# Calculated defect formation energy and gap between filled and empty levels for point defects in crystals that contain aluminium

Using Quantum ESPRESSO with PBE, the defect formation energy and gap between filled and empty levels were calculated for 10 point defects in crystals that contain aluminium. The table shows the results.

```
crystal,crystal structure,defect,defect formation energy (eV),gap between filled and empty levels (eV)
Al3InN4,P-43m,"Al-on-In antisite, cell of 32 atoms",-3.209,2.4
AlGaIn2O6,Cm,"Al-on-In antisite (6-fold site), cell of 30 atoms",-3.177,1.4
AlGaS3,C2/m,"S vacancy (next to 3 Al and 1 Ga), cell of 29 atoms",2.376,1.3
Al4PN3,Pm,"N-on-P antisite, +1.5% biaxial strain in the (001) plane, cell of 32 atoms",-2.447,1.2
AlGaIn2N4,Cm,"In-on-Ga antisite (site 1 of 2), cell of 32 atoms",0.925,0.6
AlP,zinc blende,"P-on-Al antisite, cell of 54 atoms",1.659,0.1
Al2GaInP4,P-42m,"Li interstitial, cell of 33 atoms",0.462,0.0
AlIn3O6,R3,"Al vacancy, cell of 39 atoms",11.988,0.0
ScAlIn2O4,P-3m1,"Al-on-Sc antisite, cell of 32 atoms",1.369,0.0
ScAlGa2O6,R3,"Al vacancy, cell of 39 atoms",11.217,0.0
```

On the whole, the gap between filled and empty levels is smaller where the defect formation energy is higher. The S vacancy in AlGaS3 goes against this tendency. Its defect formation energy is higher than that of the Li interstitial in Al2GaInP4 (2.376 eV against 0.462 eV), yet its gap between filled and empty levels, 1.3 eV, is larger than the 0.0 eV of the Li interstitial in Al2GaInP4. Here the defects are treated as neutral, with their energies given for exchange of atoms with the pure elements.